Calculated band gap and density for crystals that contain barium

The table below holds band gap and density for 15 crystals that contain barium. All values were calculated with WC using Quantum ESPRESSO. Band gaps calculated with WC are usually smaller than measured ones.

```
crystal,band gap (eV),density (g/cm³)
BaTaO3 (cubic perovskite),0.00,9.012
BaPbO3 (cubic perovskite),0.00,8.359
Ba2TiTaO6 (Fm-3m),0.00,7.563
Ba2ZrHfO6 (Fm-3m),3.33,7.326
BaPtSi3 (I4mm),0.00,7.120
BaSn3 (Cu3Au type),0.00,7.017
BaZrO3 (I4/mcm),3.22,6.275
BaZrO3 (cubic perovskite),3.16,6.255
BaSrZr2O6 (P4/mmm),3.22,5.796
Ba3SeO2 (P-3m1),1.35,5.795
BaSrTi2O6 (Fm-3m),1.82,5.648
Ba3AsN (Pm-3m),0.00,5.377
BaSbClO2 (Cmcm),2.89,5.289
Ba2S3 (I4_1md),1.43,4.426
BaSi2 (CdI2 type),0.00,4.342
```

Density and band gap show no consistent trend here.